## Table of density of states near the Fermi level and formation energy for crystals of three elements

Calculations with r2SCAN in VASP 6.6.1 were carried out for 16 crystals of three elements, and the resulting density of states near the Fermi level and formation energy are collected in the table.

```
crystal   structure  DOS within 0.2 eV of the Fermi level (states/eV per atom)  formation energy (eV/atom)
MoGeC2          R3m                                                      0.354                        0.54
AgAu2Pt3         C2                                                      0.624                        0.02
HgAsSe2        R-3m                                                      0.445                       −0.02
NaAlAg3      P6/mmm                                                      0.248                       −0.03
Ti2TaAl6       C222                                                      0.992                       −0.12
Pb2NCl         R-3m                                                      0.086                       −0.19
TaReW          Amm2                                                      0.449                       −0.19
Al5Cu4Ag       C2/m                                                      0.196                       −0.19
Al6Cu2Ru     I4/mmm                                                      0.409                       −0.25
Nb2SiC       Pmc2_1                                                      0.339                       −0.26
MnCoPt6      P4/mmm                                                      0.721                       −0.33
MgGa3Ni4       R-3m                                                      0.420                       −0.37
Ni2IrSi6     I4/mmm                                                      0.152                       −0.43
TaNbP2         R-3m                                                      0.715                       −0.59
ZrSnS4         Cmmm                                                      0.044                       −1.03
Zn3CuO4          Cm                                                      0.514                       −1.34
```

The lowest formation energy is obtained for Zn3CuO4 (−1.34 eV/atom) and the highest formation energy for MoGeC2 (0.54 eV/atom). In this set of crystals, density of states near the Fermi level and formation energy do not appear to be related in any clear way.